### Table of longitudinal speed of sound, transverse speed of sound and mean nearest-neighbour distance for crystals that contain calcium

This table lists the longitudinal speed of sound, transverse speed of sound and mean nearest-neighbour distance of 8 crystals that contain calcium, which I calculated with PET-OMat-S in UPET.

```
crystal      structure  longitudinal speed of sound (km/s)  transverse speed of sound (km/s)  mean nearest-neighbour distance (Å)
BaCaMo2O8          I-4                               4.547                             2.282                                1.928
BaCaWMoO8          I-4                               4.232                             2.140                                1.942
SrCaTi2O6        Fm-3m                               8.377                             4.870                                2.120
CaCoPdP2         I-4m2                               5.795                             3.280                                2.470
CaPt2      cubic Laves                               3.965                             2.053                                2.881
CaLa3In4          I4mm                               3.416                             1.890                                3.262
CaMgSn2         P4/mmm                               3.604                             1.952                                3.295
CaSn3       Cu3Au type                               3.158                             1.474                                3.375
```

On the whole, a higher longitudinal speed of sound goes with a smaller mean nearest-neighbour distance in this table. SrCaTi2O6 has a higher longitudinal speed of sound than BaCaMo2O8 (8.377 km/s against 4.547 km/s), yet its mean nearest-neighbour distance is larger (2.120 Å against 1.928 Å). I find the largest mean nearest-neighbour distance for CaSn3 (3.375 Å) and the smallest mean nearest-neighbour distance for BaCaMo2O8 (1.928 Å).